# Band gap and volume per atom across a set of crystals of space group R-3m

Using SIESTA 5.4.2 with WC, I calculated the band gap and volume per atom of 10 crystals of space group R-3m, as listed below. I took the mean atomic mass directly from the formula, as it did not come out of the calculations.

| crystal | mean atomic mass (u) | band gap (eV) | volume per atom (Å³) |
|---|---|---|---|
| MnFeCo3Pt3 | 109.10 | 0.00 | 12.9 |
| AlCuO2 | 30.63 | 1.96 | 9.9 |
| Sb | 121.76 | 0.00 | 30.4 |
| Li2HCl | 12.58 | 3.95 | 13.0 |
| NiAuO2 | 71.92 | 0.00 | 11.3 |
| RbLaO2 | 64.09 | 3.37 | 19.2 |
| Al4C3 | 20.57 | 1.22 | 11.6 |
| NiCu2Ag | 73.41 | 0.00 | 12.5 |
| Sc3Zn2GaO8 | 33.10 | 2.97 | 11.5 |
| RbYO2 | 51.59 | 3.58 | 16.8 |

The mean atomic mass and the band gap tended to move in opposite directions: where the mean atomic mass was higher, the band gap was mostly smaller. One exception was RbLaO2: its mean atomic mass was higher than that of Al4C3 (64.09 u against 20.57 u), yet its band gap was larger (3.37 eV against 1.22 eV).